This table holds calculated values of mean nearest-neighbour distance and surface energy for 7 films with (010) faces. The calculations used PET-OMat-S and were run in UPET.

```
crystal          crystal structure   film  mean nearest-neighbour distance (Å)  surface energy (J/m²)
Mg3ZnO4(010)                  C2/m  6.0 Å                                2.009                    1.8
GaIn3N4(010)                    Cm  8.6 Å                                2.038                    1.3
GaNi2As(010)                Pmc2_1  5.7 Å                                2.305                    1.2
Ti2AlCo2Ir(010)               Amm2  7.5 Å                                2.459                    2.0
TiVSi4(010)                   Amm2  6.9 Å                                2.463                    1.8
Nb2AsP(010)                   Imm2  5.2 Å                                2.521                    2.4
CaGaPt(010)                   Pnma  4.4 Å                                2.610                    0.8
```

The mean nearest-neighbour distance spans from 2.009 Å for Mg3ZnO4(010) to 2.610 Å for CaGaPt(010). Knowing the surface energy of a crystal here says little about its mean nearest-neighbour distance.